Crystals that contain nickel compared by densities of states near the Fermi level

Below are 17 crystals that contain nickel with their densities of states near the Fermi level. The values come from PW91 calculations in FLEUR MaX-R8.1. The geometries used here come from relaxations with PBE. The mean atomic mass is not a calculated result. It follows from the formula.

| crystal | structure | DOS within 0.2 eV of the Fermi level (states/eV per atom) | mean atomic mass (u) |
|---|---|---|---|
| Ni4Pt | R-3m | 1.649 | 86.0 |
| TiNi | CsCl type | 1.415 | 53.3 |
| LuNi4Sn | F-43m | 0.886 | 88.1 |
| FeNi2Mo | P4/mmm | 0.800 | 67.3 |
| FeNi3 | Cu3Au type | 0.758 | 58.0 |
| ZrNiP | P-62m | 0.744 | 60.3 |
| Mn2Ni2N | Cmmm | 0.739 | 48.3 |
| FeCoNiPd | Pmmm | 0.715 | 70.0 |
| Sc2Ni2Sn | P4/mbm | 0.705 | 65.2 |
| HfNiPb5 | P4/mmm | 0.659 | 181.9 |
| GaNi2Bi | Pmn2_1 | 0.612 | 99.0 |
| ZnNiPCl | I-4m2 | 0.568 | 47.6 |
| HfNiSi2Ge2 | F222 | 0.566 | 73.1 |
| Al6NiPt | P-6m2 | 0.489 | 52.0 |
| Al7Ni | Cmmm | 0.386 | 30.9 |
| Ni2PdPtGe4 | Pm | 0.306 | 88.7 |
| Ni2PdPtSi4 | Pm | 0.274 | 66.4 |

In this table the mean atomic mass and the density of states near the Fermi level show no clear relation.